Table 1 gives calculated values of formation energy, Debye temperature and lattice parameter a for 8 crystals of space group R3. The calculations used LDA and were run in VASP.

| crystal | formation energy (eV/atom) | elastic Debye temperature (K) | a (Å) |
|---|---|---|---|
| AlGa2InO6 | −2.4500 | 606 | 5.03 |
| Li2TaSbO6 | −2.5591 | 607 | 5.08 |
| AlGaIn2O6 | −2.3371 | 554 | 5.19 |
| Sc2AlInO6 | −3.2745 | 620 | 5.20 |
| ScIn3O6 | −2.4145 | 472 | 5.42 |
| YSc2InO6 | −3.4208 | 540 | 5.43 |
| ScAlBi2O6 | −2.6151 | 421 | 5.50 |
| BaSr2Al3Si3H3 | −0.5390 | 436 | 7.30 |

Of the crystals listed, Sc2AlInO6 has the highest Debye temperature, at 620 K. The lowest Debye temperature belongs to ScAlBi2O6, at 421 K. Crystals with a larger lattice parameter a tend to have a lower Debye temperature. One exception concerns Sc2AlInO6 and AlGa2InO6. Of the two, Sc2AlInO6 has the larger lattice parameter a, at 5.20 Å compared with 5.03 Å. Its Debye temperature of 620 K is nevertheless higher than the 606 K found for AlGa2InO6. A mean Debye temperature of 558 K is found for the 5 crystals that contain indium. The other crystals give a mean of 488 K.